## Table of elastic constant C11, elastic constant C44 and formation energy for crystals that contain germanium

Each row is one of 6 crystals that contain germanium. The columns hold the elastic constant C11, elastic constant C44 and formation energy. We calculated them in SIESTA with WC.

| crystal | C11 (GPa) | C44 (GPa) | formation energy (eV/atom) |
|---|---|---|---|
| MgGeN2 (R-3m) | 432 | 130.86 | −0.63 |
| HfGeO4 (I-4m2) | 314 | 37.98 | −2.54 |
| GeTe (R3m) | 116 | 50.53 | −0.12 |
| Zn2Ge (antifluorite) | 85 | 26.76 | 0.17 |
| GeSn (P3m1) | 85 | 23.54 | 0.08 |
| GeSn (P-3m1) | 75 | 21.20 | 0.12 |

The formation energy spans a range from −2.54 eV/atom for HfGeO4 to 0.17 eV/atom for Zn2Ge. The formation energy and the elastic constant C11 mostly move in opposite directions here. Where the formation energy is higher, the elastic constant C11 is usually lower. The tendency does not always hold. For MgGeN2 the formation energy is −0.63 eV/atom, for HfGeO4 it is −2.54 eV/atom. The elastic constant C11 of MgGeN2 is 432 GPa, which is higher than the 314 GPa of HfGeO4.